We calculated the lattice parameter a and density of 15 crystals with the wurtzite structure with HSE06, running VASP 6.6.1, and the values are set out in the table below. No calculation was needed for the mean atomic mass, which was obtained from the formula of each crystal.

```
crystal	a (Å)	density (g/cm³)	mean atomic mass (u)
SiC	3.0692	3.243	20.05
AlN	3.1038	3.283	20.49
BP	3.1792	3.007	20.89
GaN	3.1850	6.111	41.87
GeC	3.2146	5.942	42.32
MgO	3.2841	2.839	20.15
ZrS	3.5109	4.781	61.64
InN	3.5400	6.915	64.41
GaP	3.8485	4.114	50.35
MnS	4.0429	3.144	43.50
InP	4.1648	4.719	72.90
HgS	4.1973	7.405	116.33
MgSe	4.2228	3.263	51.64
MgTe	4.5732	3.744	75.95
HgTe	4.6374	7.688	164.09
```

Of all the crystals listed, HgTe had the largest lattice parameter a and SiC the smallest. In most cases, a crystal with a larger lattice parameter a than another also had a higher mean atomic mass. One exception was MnS: its lattice parameter a was larger than that of ZrS (4.0429 Å against 3.5109 Å), yet its mean atomic mass, 43.50 u, was lower than the 61.64 u of ZrS. For the 3 crystals that contain nitrogen, the mean lattice parameter a was 3.2763 Å. For the rest of the table it was 3.8287 Å. A similar lattice parameter a did not mean a similar mean atomic mass. The crystals HgS and MgSe had a lattice parameter a of 4.1973 Å and 4.2228 Å, but a mean atomic mass of 116.33 u and 51.64 u. The lattice parameter a increased step by step along the series AlN 3.1038 Å, GaN 3.1850 Å, InN 3.5400 Å, in which one element moved down its group and nothing else changed.